This page collects calculated density, volume per atom and formation energy for 14 crystals of space group R-3m. The calculations used PBEsol in VASP. Note on the mass column: these values come from the formulas, not from the calculations.

```
crystal     mean atomic mass (u)  density (g/cm³)  volume per atom (Å³)  formation energy (eV/atom)
Zn4CdNiAu2                103.32            11.57                  14.8                      -0.136
Lu3N2                     110.58            11.32                  16.2                      -1.519
AgAuBr2                   116.16             8.49                  22.7                      -0.104
Ga4InN5                    46.37             7.67                  10.0                      -0.084
MnZnTe2                    93.88             7.05                  22.1                      -0.067
ScAl2BiN4                  45.49             6.89                  11.0                      -0.838
SrCd2As2                   92.46             5.97                  25.7                      -0.433
CsBiF4                     69.65             5.93                  19.5                      -2.578
Ga4AsP3                    55.84             5.44                  17.0                      -0.063
TiNbS4                     44.84             4.69                  15.9                      -0.908
Al2TeS                     53.41             4.35                  20.4                      -0.344
Ti5Al2C3                   32.93             4.24                  12.9                      -0.809
NaVS2                      34.51             3.28                  17.5                      -1.046
Li7AgO4                    18.37             2.44                  12.5                      -1.427
```

In this table, mean atomic mass and density tend to rise together. Compare SrCd2As2 (mean atomic mass 92.46 u, density 5.97 g/cm³) with Ga4InN5 (mean atomic mass 46.37 u, density 7.67 g/cm³). Here the crystal with the higher mean atomic mass has the lower density.

SrCd2As2 is less dense than Ga4InN5 despite its heavier atoms. This comes down to volume per atom. It is 25.7 Å³ for SrCd2As2 and 10.0 Å³ for Ga4InN5. Mass over volume per atom gives density, so nothing else is needed to explain it. Among the entries, 3 contain sulfur. Their density averages 4.11 g/cm³, while the other crystals average 7.00 g/cm³. Of all entries, Zn4CdNiAu2 has the highest density, 11.57 g/cm³. Li7AgO4 has the lowest one, 2.44 g/cm³.